Using SIESTA at the RPBE level, we obtained the formation energy, volume per atom and density of 10 crystals that contain molybdenum, as listed below.

```
crystal    structure  formation energy (eV/atom)  volume per atom (Å³)  density (g/cm³)
Re2WMo5        P-4m2                       0.009                  16.0            13.41
TiMoN           P3m1                      −0.880                  12.5             6.98
NbWMo           I4mm                      −0.092                  16.9            12.23
MoSnO4F2        Pmmm                      −1.698                  16.1             4.07
WMo             R-3m                       0.400                  16.6            13.95
CsScWMoO8       P3m1                      −2.476                  22.4             3.62
TiMoN2      P6_3/mmc                      −0.972                  10.1             7.06
ReW2Mo          Ama2                       0.016                  16.1            16.71
YMoSi         P4/nmm                      −0.530                  19.8             5.94
WMo3O8          Cmmm                      −1.780                  11.4             7.27
```

Crystals with a higher density tend to have a higher formation energy as well. Exceptions do occur. WMo3O8 has a higher density than YMoSi (7.27 g/cm³ against 5.94 g/cm³), yet its formation energy is lower (−1.780 eV/atom against −0.530 eV/atom). WMo shows the highest formation energy in the set, 0.400 eV/atom, and CsScWMoO8 the lowest, −2.476 eV/atom.